Computed bulk moduli for crystals of space group Fd-3m

For this table we took 6 crystals of space group Fd-3m and ran PBEsol calculations in the unnamed plane-wave code to get their bulk moduli. The mean atomic mass column came from the formulas, not from the calculations.

\begin{tabular}{lrr}
\hline
crystal & mean atomic mass (u) & bulk modulus (GPa) \\
\hline
Au2Bi & 200.97 & 123 \\
Au2Pb & 200.38 & 105 \\
LuIr2 & 186.47 & 229 \\
LaRu2 & 113.68 & 161 \\
ZrMo2 & 94.37 & 203 \\
MgCu2 & 50.47 & 106 \\
\hline
\end{tabular}

LuIr2 stood out with the highest bulk modulus of the set, 229 GPa, and Au2Pb with the lowest bulk modulus, 105 GPa. Knowing the bulk modulus of a crystal in this set told us little about its mean atomic mass. The bulk modulus alone did not settle the mean atomic mass. Au2Pb at 105 GPa and MgCu2 at 106 GPa were close in bulk modulus, yet their mean atomic masses were 200.38 u and 50.47 u.